### Point defects in crystals that contain oxygen: maximum gap near the Fermi level and maximum atomic spin moment

Below are 15 point defects in crystals that contain oxygen with their maximum gap near the Fermi level and maximum atomic spin moment, calculated with AM05 using VASP. Before the calculations, each structure was relaxed with PBEsol.

```
crystal    crystal structure                                                                 defect  max. gap near the Fermi level (eV)  max. spin moment of an atom (μB)
CsRbO           half-Heusler  Cs vacancy, −0.5% biaxial strain in the (001) plane, cell of 23 atoms                                1.73                              0.13
ThO2                  I4/mmm      Cl-doped, −2% biaxial strain in the (001) plane, cell of 24 atoms                                3.99                              0.08
ZrHf3O8                 Pmm2                                              N-doped, cell of 24 atoms                                3.04                              0.42
LuScSi2O7                 C2                                           Si vacancy, cell of 32 atoms                                4.05                              0.82
Y2Si2O7                 C2/m                                                               16.7% Al                                4.90                              0.31
InGaZnO4                 R3m                                           Ga vacancy, cell of 27 atoms                                1.49                              0.38
Rb2KTaO8               I-42m                                           Rb vacancy, cell of 23 atoms                                3.34                              0.10
Zr3GeO8                I-42m                             Zr vacancy (4-fold site), cell of 23 atoms                                3.80                              0.55
AlGaO3                    Cm                                             Cd-doped, cell of 30 atoms                                2.94                              0.19
TiO2                P4_2/mnm                                              V-doped, cell of 24 atoms                                1.20                              0.83
LaAlO3                  R-3c                                             As-doped, cell of 40 atoms                                1.92                              0.29
Li2TaNbO6                 R3                             Li vacancy (site 1 of 2), cell of 39 atoms                                3.24                              0.11
La3YO6                  P3m1                                             As-doped, cell of 30 atoms                                2.31                              0.29
Si2GeO6                   C2                                                                 25% Al                                4.38                              0.22
Zr3HfO8                P-42m                             Zr vacancy (site 1 of 2), cell of 23 atoms                                3.17                              0.55
```

The range of maximum atomic spin moment runs from 0.08 μB for Cl-doped ThO2 up to 0.83 μB for V-doped TiO2. Knowing the maximum gap near the Fermi level of a crystal in this table says little about its maximum atomic spin moment. Cl-doped ThO2 and the Si vacancy in LuScSi2O7 are almost level in maximum gap near the Fermi level, at 3.99 eV and 4.05 eV. In maximum atomic spin moment they are well apart, at 0.08 μB and 0.82 μB.